Distance to the site's neighbours, gap between filled and empty levels and maximum atomic spin moment: point defects in crystals that contain oxygen

This table holds calculated distance to the site's neighbours, gap between filled and empty levels and maximum atomic spin moment for 15 point defects in crystals that contain oxygen. The method is r2SCAN, and the program is the unnamed code.

| crystal | crystal structure | defect | mean distance to neighbours (Å) | gap between filled and empty levels (eV) | max. spin moment of an atom (μB) |
|---|---|---|---|---|---|
| ZrHf3O8 | Amm2 | Y-doped, cell of 24 atoms | 2.28 | 0.550 | 0.4 |
| LaAlO3 | R-3c | 7.14% Pb | 2.19 | 0.598 | 0.2 |
| BiFeO3 | R3c | Ag-doped, cell of 40 atoms | 2.19 | 0.327 | 3.9 |
| ZrO2 | Pca2_1 | N-doped, cell of 24 atoms | 2.17 | 1.657 | 0.6 |
| LiNbO3 | R-3 | Ni-doped, cell of 40 atoms | 2.12 | 0.000 | 1.4 |
| Ba2ZrO4 | I4/mmm | Sc-doped, cell of 35 atoms | 2.11 | 0.000 | 0.2 |
| WO3 | P4/nmm | Lu-doped, cell of 32 atoms | 2.11 | 0.000 | 1.2 |
| La2MgGeO6 | R-3 | Sb-doped, cell of 70 atoms | 2.07 | 0.509 | 0.2 |
| Mg2SiO4 | P-3m1 | 25% In | 2.03 | 0.000 | 0.3 |
| HfO2 | P4_2/nmc | 12.5% W | 2.01 | 1.738 | 1.1 |
| BeO | wurtzite | 6.25% P | 2.00 | 1.071 | 0.3 |
| SiGe3O8 | C2 | Sb-doped, cell of 24 atoms | 1.98 | 0.984 | 0.2 |
| CdSiSnO5 | C2/c | Ga-doped, cell of 32 atoms | 1.83 | 0.166 | 0.3 |
| Ga2O3 | C2/m | Be-doped, cell of 40 atoms | 1.69 | 0.488 | 0.7 |
| Sc2Ge2O7 | C2/m | B-doped, cell of 33 atoms | 1.49 | 1.127 | 0.5 |

The gap between filled and empty levels and the distance to the site's neighbours vary here without any clear connection.